We now look at 8 crystals that contain beryllium. Their band gap and effective electron mass, as given below, come from GLLB-SC calculations carried out in GPAW 26.7.0. The crystal structures were not relaxed with the same method. That step had already been done with PBEsol. The mean atomic mass is simply worked out from the formula, so it is not a result of the calculations.

| crystal | band gap (eV) | mean atomic mass (u) | electron mass (mₑ) |
|---|---|---|---|
| BeF2 (P6_222) | 14.565 | 16 | 0.73 |
| BeF2 (P3_121) | 14.617 | 16 | 0.72 |
| BeSO4 (I-4) | 11.339 | 18 | 0.65 |
| CsBe2BO3F2 (R32) | 10.868 | 28 | 0.55 |
| Be4Te3Se (P-43m) | 3.066 | 62 | 0.39 |
| Be4TeSe3 (P-43m) | 3.326 | 50 | 0.33 |
| Zn2BeS3 (P3m1) | 4.601 | 39 | 0.25 |
| Zn3BeS4 (P3m1) | 4.334 | 42 | 0.24 |

The largest band gap in the table belongs to BeF2 (P3_121) (14.617 eV). The smallest band gap belongs to Be4Te3Se (3.066 eV). There is a general tendency for the band gap to be smaller in crystals whose mean atomic mass is higher.